The gap between filled and empty levels and defect formation energy of point defects in crystals that contain oxygen

Calculations with PBEsol in GPAW 26.7.0 gave the gap between filled and empty levels and defect formation energy of 16 point defects in crystals that contain oxygen, which are collected in the table below.

| crystal | crystal structure | defect | gap between filled and empty levels (eV) | defect formation energy (eV) |
|---|---|---|---|---|
| ScAlCu2O4 | P2/m | Sc-on-Cu antisite (6-fold site), cell of 32 atoms | 0.0 | -1.22 |
| RbKSn2O3 | R-3m | K-on-Rb antisite, +1% biaxial strain in the (0001) plane, cell of 28 atoms | 1.0 | -0.04 |
| GeO2 | P4_12_12 | H interstitial, cell of 25 atoms | 0.0 | 1.07 |
| SiO2 | P4_12_12 | O interstitial, cell of 25 atoms | 4.5 | 1.77 |
| WMoO6 | P4mm | O vacancy (next to 1 Mo and 1 W), cell of 31 atoms | 0.0 | 2.76 |
| BiFeO3 | R3c | Bi vacancy, cell of 29 atoms | 0.0 | 3.41 |
| PbGeO3 | C2/m | O vacancy (next to 2 Ge), cell of 29 atoms | 0.4 | 3.81 |
| MgZnO2 | Cm | O vacancy (site 5 of 6), cell of 23 atoms | 1.9 | 4.31 |
| SiGeO4 | Cmmm | O vacancy (next to 1 Ge and 2 Si), −1.5% biaxial strain in the (001) plane, cell of 23 atoms | 3.1 | 4.69 |
| HfO2 | P4_2/nmc | Hf vacancy, −3% biaxial strain in the (001) plane, cell of 23 atoms | 0.0 | 5.68 |
| ZrHf2TiO8 | I-4 | O vacancy (4-fold site), cell of 23 atoms | 0.5 | 5.68 |
| AlCuO2 | R-3m | Cu-on-Al antisite, +0.8% biaxial strain in the (0001) plane, cell of 28 atoms | 0.2 | 6.42 |
| LaYO3 | C2/m | O vacancy (site 1 of 3), cell of 29 atoms | 0.4 | 6.58 |
| WO3 | P4/mmm | W vacancy, +2% biaxial strain in the (001) plane, cell of 31 atoms | 0.0 | 9.40 |
| NaAlSi2O6 | C2/c | Al vacancy, cell of 39 atoms | 0.0 | 13.44 |
| Zr3HfO8 | I-42m | Zr vacancy (site 1 of 2), cell of 23 atoms | 0.0 | 16.99 |

No crystal in the table exceeded the Zr vacancy in Zr3HfO8 in defect formation energy (16.99 eV), and none fell below the Sc-on-Cu antisite in ScAlCu2O4 (-1.22 eV). Within this table, the defect formation energy showed no consistent dependence on the gap between filled and empty levels. For the 3 crystals in the table that contain hafnium, the defect formation energy averaged 9.45 eV. The remaining crystals averaged 4.34 eV.